Calculated volume per atom, formation energy and maximum zone-centre phonon frequency without LO shift of crystals that contain mercury

The table lists 11 crystals that contain mercury with their volume per atom, formation energy and maximum zone-centre phonon frequency without LO shift. All values were calculated with PET-MAD-S 1.6 in UPET 0.3.1.

| crystal | structure | volume per atom (Å³) | formation energy (eV/atom) | max. phonon at Γ, no LO shift (cm⁻¹) |
|---|---|---|---|---|
| MgZn2Hg3S6 | P3m1 | 23.261 | -0.7014 | 383.66 |
| ZnBe3Hg2Te6 | P3m1 | 27.722 | -0.3323 | 481.33 |
| K6HgTe4 | P6_3mc | 40.153 | -1.1282 | 144.95 |
| CdHgSn3Se5 | Cm | 25.988 | -0.4071 | 160.12 |
| SrHgCl3 | R3c | 31.542 | -1.7781 | 223.33 |
| Au2HgSnTe2S2 | Fmm2 | 28.457 | -0.1045 | 287.29 |
| Mg2Hg2TeSe3 | P3m1 | 29.729 | -0.7727 | 308.52 |
| CdHg4Se4S | Imm2 | 28.861 | -0.3577 | 235.42 |
| Mg4HgTe5 | R3m | 34.109 | -0.9090 | 286.36 |
| Ga2InHg3C3 | P-62m | 17.787 | 0.6710 | 760.58 |
| Cd2Hg5Se7 | R3m | 29.534 | -0.4018 | 185.50 |

The volume per atom is largest for K6HgTe4 (40.153 Å³) and smallest for Ga2InHg3C3 (17.787 Å³). In general, a larger volume per atom goes with a lower formation energy.

Au2HgSnTe2S2 and MgZn2Hg3S6 break the tendency. With 28.457 Å³, Au2HgSnTe2S2 has a larger volume per atom than MgZn2Hg3S6, which has 23.261 Å³. Yet the formation energy of Au2HgSnTe2S2, -0.1045 eV/atom, is higher than that of MgZn2Hg3S6, -0.7014 eV/atom. The 5 crystals that contain tellurium have a mean volume per atom of 32.034 Å³. The others have a mean of 26.162 Å³.